# Survey of change in volume per atom, maximum gap near the Fermi level and distance to the site's neighbours in indium-doped crystals

The table below lists the change in volume per atom, maximum gap near the Fermi level and distance to the site's neighbours of 12 indium-doped crystals, all calculated with r2SCAN+D4 in the unnamed plane-wave code.

| crystal | crystal structure | defect | change in volume (%) | max. gap near the Fermi level (eV) | mean distance to neighbours (Å) |
|---|---|---|---|---|---|
| Mg2ZnO3 | P-3m1 | In-doped, cell of 54 atoms | 2.473 | 3.611 | 2.19 |
| SiS2 | I-42d | In-doped, cell of 48 atoms | 1.296 | 3.292 | 2.45 |
| ZnSiN2 | Pna2_1 | In-doped, cell of 32 atoms | 3.058 | 3.267 | 2.21 |
| Cs2TeCl6 | Fm-3m | In-doped, cell of 36 atoms | -1.481 | 2.866 | 2.53 |
| AlAg2BS4 | I-4 | In-doped, cell of 40 atoms | 4.001 | 2.372 | 2.43 |
| SiSe2 | Ibam | In-doped, cell of 48 atoms | 0.749 | 2.105 | 2.58 |
| SiC | P6_3mc | In-doped, cell of 32 atoms | 3.184 | 1.989 | 2.11 |
| Ga7As3P4 | R3 | In-doped, cell of 28 atoms | 1.724 | 1.648 | 2.54 |
| ZnAg2SiS4 | Pc | In-doped, cell of 32 atoms | 2.181 | 1.185 | 2.63 |
| Zn3Cd2Se4S | R3m | In-doped, cell of 40 atoms | 0.956 | 1.075 | 2.60 |
| AlGaBAs3 | P3m1 | In-doped, cell of 54 atoms | 0.989 | 0.473 | 2.53 |
| Zn7TeSe2S4 | R3m | In-doped, cell of 42 atoms | 2.064 | 0.469 | 2.70 |

- As a rule, though not without exceptions, a crystal with a larger maximum gap near the Fermi level in this table has a smaller distance to the site's neighbours.
- Not every crystal fits, though. In-doped SiS2 has a maximum gap near the Fermi level of 3.292 eV against 1.989 eV for In-doped SiC, but its distance to the site's neighbours, at 2.45 Å, is larger than the 2.11 Å of In-doped SiC.
- In-doped SiSe2 does not follow the tendency either. Its maximum gap near the Fermi level of 2.105 eV is larger than the 0.473 eV of In-doped AlGaBAs3, while its distance to the site's neighbours of 2.58 Å is larger than that of In-doped AlGaBAs3, which is 2.53 Å.
- For the 3 entries that contain selenium, the mean maximum gap near the Fermi level comes to 1.216 eV, while the remaining crystals average 2.300 eV.